# Formation energy and mean nearest-neighbour distance in a set of crystals of three elements

This table gathers calculated formation energy and mean nearest-neighbour distance for 12 crystals of three elements. The calculations were done in UPET with PET-OMAD-S. The mean atomic mass simply follows from each formula and does not come from the calculations.

```
crystal      structure  formation energy (eV/atom)  mean atomic mass (u)  mean nearest-neighbour distance (Å)
ZrTiN             Cmmm                      −1.449                 51.03                                 2.13
SrMg2N2          P-3m1                      −0.811                 32.85                                 2.27
TiZnRh2        Heusler                      −0.766                 79.77                                 2.60
CaAuP     half-Heusler                      −0.617                 89.34                                 2.75
LiMg2Ge          F-43m                      −0.132                 32.05                                 2.88
SnBi2Te4         I-4m2                      −0.131                149.58                                 3.07
LiLaAg2         P4/mmm                      −0.119                 90.40                                 3.11
CdGeP2           I-42d                      −0.097                 61.75                                 2.39
TaWMo             Amm2                      −0.096                153.58                                 2.74
Zn3CuAg           P3m1                       0.007                 73.51                                 2.48
Ga2InN3         I4/mmm                       0.014                 49.38                                 2.09
Si7GeC6             Cm                       0.418                 24.38                                 1.84
```

The highest formation energy belongs to Si7GeC6 (0.418 eV/atom). The lowest formation energy belongs to ZrTiN (−1.449 eV/atom). In this table the mean nearest-neighbour distance and the formation energy are not related in any clear way. A similar mean nearest-neighbour distance does not mean a similar formation energy: ZrTiN has 2.13 Å and Ga2InN3 has 2.09 Å, but their formation energies are −1.449 eV/atom and 0.014 eV/atom.